## Calculated effective hole mass, effective electron mass and minimum direct gap for crystals of space group P3m1

The table lists the effective hole mass, effective electron mass and minimum direct gap of 6 crystals of space group P3m1, calculated with PBEsol+U in VASP. Structures were not relaxed with the method used here but earlier, with r2SCAN. One column is not a calculated result: the mean atomic mass, which is fixed by the formula.

```
crystal,hole mass (mₑ),mean atomic mass (u),electron mass (mₑ),minimum direct gap (eV)
Si2GePbO8,2.28,38.7,0.565,0.899
MgZnSeS,0.45,50.2,0.180,2.079
Zn5CdS6,0.59,52.6,0.174,1.624
Zn2BeSe2S,0.33,55.0,0.161,2.052
Mg2Cd4Se3S3,0.38,69.3,0.129,1.003
Zn2Cd4Se3S3,0.29,76.1,0.099,0.706
```

For the effective electron mass, the extremes are Si2GePbO8 at 0.565 mₑ and Zn2Cd4Se3S3 at 0.099 mₑ. If the table is sorted by effective electron mass, the mean atomic mass column ends up sorted in the opposite direction. A mean effective electron mass of 0.134 mₑ is found for the 3 crystals that contain cadmium, and one of 0.302 mₑ for the others.